So what's in the table: 10 copper interstitials, with maximum shift of a host atom and defect formation energy for each, worked out using MACE-MPA-0 in MACE.

| crystal | crystal structure | defect | max. shift of a host atom (Å) | defect formation energy (eV) |
|---|---|---|---|---|
| Si2Ge | C2/m | Cu interstitial, cell of 37 atoms | 0.076 | 1.252 |
| Zr3HfO8 | P-42m | Cu interstitial, cell of 25 atoms | 0.100 | 4.749 |
| SiGe | Cm | Cu interstitial, cell of 31 atoms | 0.116 | 1.288 |
| Si4SnC5 | R3m | Cu interstitial, cell of 31 atoms | 0.131 | 3.840 |
| Ge5Sn3 | Amm2 | Cu interstitial, cell of 33 atoms | 0.161 | 0.958 |
| ZrHf2TiO8 | Pmm2 | Cu interstitial, cell of 25 atoms | 0.251 | 2.331 |
| Cu | fcc | Cu interstitial, cell of 28 atoms | 0.341 | 4.048 |
| ZrCdN2 | R-3m | Cu interstitial, cell of 29 atoms | 0.528 | 1.999 |
| Ba3AlAs3 | Cmce | Cu interstitial, cell of 29 atoms | 0.707 | 0.978 |
| Zn4SiSnO8 | I-4 | Cu interstitial, cell of 29 atoms | 1.494 | 2.080 |

If you try to line up maximum shift of a host atom against defect formation energy here, no pattern really shows up. The range of defect formation energy runs from 0.958 eV for the Cu interstitial in Ge5Sn3 up to 4.749 eV for the Cu interstitial in Zr3HfO8. Of the crystals listed, 3 contain germanium. Their defect formation energy averages 1.166 eV, against 2.861 eV for the remaining ones.

These are neutral defects, and any atom added or removed is exchanged with its pure element.